For 8 crystals of four elements, the elastic constant C12, formation energy and Debye temperature were calculated with PBEsol in VASP 6.6.1 and are given below.

```
crystal,structure,C12 (GPa),formation energy (eV/atom),elastic Debye temperature (K)
Cd6TeSe3S2,P3m1,46,-0.5276,180
AlCd2CuTe4,I-42m,40,-0.3237,193
Pb4TeSe2S,P4/mmm,55,-0.4709,202
LiGaInPt,F-43m,98,-0.5475,216
Al3Ga2InSb6,P3m1,36,-0.0852,248
Ga4SbAsP2,P-42m,50,-0.2581,345
SrHf2PbO6,P4/mmm,86,-3.0532,457
SrTiAl2O6,P4/mmm,142,-2.7459,794
```

Where the formation energy is higher, the elastic constant C12 is usually lower. The trend does not hold for Pb4TeSe2S compared with Cd6TeSe3S2. With a formation energy of -0.4709 eV/atom against -0.5276 eV/atom, Pb4TeSe2S still has the higher elastic constant C12, 55 GPa against 46 GPa. The mean formation energy is -0.2969 eV/atom for the 3 crystals that contain gallium and -1.4243 eV/atom for all others.